**Calculated formation energy and mean nearest-neighbour distance for crystals that contain palladium**

Using Quantum ESPRESSO with PBEsol, we computed the formation energy and mean nearest-neighbour distance of 13 crystals that contain palladium. The table gives the values. The mean atomic mass was not a result of the calculations. It follows from the formula.

```
crystal            formation energy (eV/atom)  mean nearest-neighbour distance (Å)  mean atomic mass (u)
PdF2 (P4_2/mnm)                       -1.0162                               2.0876                  48.1
Pd3P (Pnma)                           -0.5248                               2.3167                  87.6
CoPd2PtSi4 (Pm)                       -0.6579                               2.3516                  72.4
CoPdSiGe (P4mm)                       -0.3538                               2.3705                  66.5
NiPdSi4 (P4/mmm)                      -0.3424                               2.3759                  46.2
PdPtIr2Si4 (Pm)                       -0.7529                               2.4044                  99.8
Ni3Pd (P4/mmm)                         0.0410                               2.4629                  70.6
ZnCu3Pd2 (P-3m1)                      -0.1654                               2.5360                  78.1
ZrTi2PdSi4 (Pmmm)                     -0.5510                               2.6133                  50.7
HgPd2Te3 (P-3m1)                      -0.2899                               2.6726                 132.7
Pd3Pt5 (I4/mmm)                       -0.0232                               2.7540                 161.8
Ba2Pd5Pt5 (Cmmm)                      -0.4238                               2.7655                 148.5
AgPd2Sn (F-43m)                       -0.2974                               2.7718                 109.9
```

Crystals with a larger mean nearest-neighbour distance mostly had a higher mean atomic mass as well, though not in every case. An exception to this was found in ZrTi2PdSi4 compared with Pd3P: 2.6133 Å against 2.3167 Å for the mean nearest-neighbour distance, which is larger for ZrTi2PdSi4, but 50.7 u against 87.6 u for the mean atomic mass, which is lower for ZrTi2PdSi4. The mean nearest-neighbour distance ranged from 2.0876 Å for PdF2 to 2.7718 Å for AgPd2Sn.